**Table of volume per atom, Fermi velocity, formation energy and density of states near the Fermi level for crystals that contain indium**

The following data cover 6 crystals that contain indium. For each, the table gives the volume per atom, Fermi velocity, formation energy and density of states near the Fermi level, calculated with PBE in VASP.

| crystal | structure | volume per atom (Å³) | mean Fermi velocity (×10⁵ m/s) | formation energy (eV/atom) | DOS within 0.2 eV of the Fermi level (states/eV per atom) |
|---|---|---|---|---|---|
| InAuSb2 | P3m1 | 32.798 | 5.9 | 0.0576 | 0.588 |
| NaInPCl | P-6m2 | 30.888 | 1.9 | -0.3372 | 1.232 |
| In3Sn | Cmmm | 27.655 | 9.7 | 0.0087 | 0.464 |
| YInPd | half-Heusler | 24.909 | 2.6 | -0.6548 | 1.441 |
| AlIn | CsCl type | 22.530 | 14.1 | 0.2038 | 0.466 |
| InAg | P3m1 | 21.960 | 10.2 | 0.0500 | 0.340 |

As a rule, crystals with a higher Fermi velocity also have a higher formation energy, though the tendency is not strict. Compare In3Sn with InAuSb2: the Fermi velocity of In3Sn is higher (9.7 ×10⁵ m/s against 5.9 ×10⁵ m/s), while its formation energy is lower (0.0087 eV/atom against 0.0576 eV/atom). This runs against the tendency. The formation energy ranges from -0.6548 eV/atom for YInPd to 0.2038 eV/atom for AlIn.